The Debye temperature, Poisson's ratio and elastic constant C44 of 12 crystals that contain mercury follow. They were calculated with the unnamed plane-wave code, using PBE.

| crystal | elastic Debye temperature (K) | Poisson's ratio | C44 (GPa) |
|---|---|---|---|
| MnHgO3 (cubic perovskite) | 376.03 | 0.3540 | 72 |
| YHg (CsCl type) | 188.92 | 0.3242 | 35 |
| FeHgPt2 (P4/mmm) | 210.82 | 0.3790 | 35 |
| Ga2HgS4 (P-42m) | 250.20 | 0.2797 | 25 |
| Ga2HgTe4 (I-4) | 163.32 | 0.2461 | 21 |
| Zn2Hg2SeS3 (P3m1) | 210.82 | 0.3332 | 18 |
| CdHgTeS (P-4m2) | 154.84 | 0.3553 | 17 |
| CdHg2S3 (P3m1) | 178.22 | 0.3588 | 14 |
| ZnHgO2 (P3m1) | 214.42 | 0.4000 | 14 |
| Cd3Hg2Se2S3 (R3m) | 178.91 | 0.3550 | 13 |
| Hg6TeSe5 (P3m1) | 138.77 | 0.3549 | 11 |
| CuHgTeS (P-4m2) | 144.84 | 0.4013 | 11 |

The elastic constant C44 and the Debye temperature tend to rise together. A higher elastic constant C44 usually comes with a higher Debye temperature. An exception: Ga2HgTe4 has a higher elastic constant C44 than ZnHgO2 (21 GPa against 14 GPa). Its Debye temperature is lower all the same (163.32 K against 214.42 K). Split the table. The 4 crystals that contain tellurium average 150.44 K in Debye temperature. The others average 226.04 K.